This entry records volume per atom and bulk modulus for 9 crystals of three elements. None of the values are measured: each comes from a PBEsol calculation in VASP 6.6.1.

| crystal | volume per atom (Å³) | bulk modulus (GPa) |
|---|---|---|
| Zn4Ga2O7 (P6_3/mmc) | 11.2 | 164.6 |
| NiPdSi (P3m1) | 12.6 | 121.4 |
| YGa3N4 (P-43m) | 12.9 | 158.2 |
| MgZnCu2 (Heusler) | 13.4 | 103.1 |
| Cr2Pd5Pt (I4/mmm) | 14.1 | 207.4 |
| TiNbGe2 (Cmmm) | 16.0 | 145.9 |
| RbAg3Cl4 (Pm-3m) | 23.4 | 39.2 |
| K3NaI4 (Pm-3m) | 40.9 | 13.0 |
| Cs4HgP2 (R-3m) | 43.1 | 14.3 |

Volume per atom and bulk modulus broadly run against each other here: a larger volume per atom usually comes with a lower bulk modulus. Cr2Pd5Pt goes against this: its volume per atom is larger than that of NiPdSi (14.1 Å³ against 12.6 Å³), yet its bulk modulus is higher (207.4 GPa against 121.4 GPa). The highest bulk modulus in the table belongs to Cr2Pd5Pt (207.4 GPa), and the lowest to K3NaI4 (13.0 GPa).